A look at elastic constant C44 and Poisson's ratio in crystals of space group P4_2/mnm

Here are 11 crystals of space group P4_2/mnm with their elastic constant C44 and Poisson's ratio. Every value comes from a MACE-MPA-0 calculation run in MACE.

| crystal | C44 (GPa) | Poisson's ratio |
|---|---|---|
| GeO2 | 138.6 | 0.2377 |
| Al2TeO6 | 128.8 | 0.2616 |
| TiO2 | 109.0 | 0.2778 |
| Ni2TeO6 | 64.3 | 0.2810 |
| HfO2 | 108.3 | 0.2893 |
| SnO2 | 86.0 | 0.2905 |
| CaBi2O6 | 36.4 | 0.3017 |
| ZrO2 | 87.0 | 0.3084 |
| CdBi2O6 | 38.4 | 0.3161 |
| NbO2 | 69.6 | 0.3573 |
| MoO2 | 66.8 | 0.3595 |

The elastic constant C44 generally moves against the Poisson's ratio. Crystals with a higher Poisson's ratio mostly show a lower elastic constant C44, even if not all of them do. Not every crystal fits. ZrO2 has a Poisson's ratio of 0.3084 and Ni2TeO6 one of 0.2810, so the Poisson's ratio of ZrO2 is higher. Yet the elastic constant C44 of ZrO2 is higher: 87.0 GPa against 64.3 GPa. The same thing happens with NbO2 and CaBi2O6. With 0.3573, NbO2 has the higher Poisson's ratio of the two (CaBi2O6 has 0.3017), and still its elastic constant C44 is higher, at 69.6 GPa against 36.4 GPa for CaBi2O6. In TiO2 0.2778, ZrO2 0.3084, HfO2 0.2893, only one element changes as it moves down its group, and the Poisson's ratio does not follow a single trend.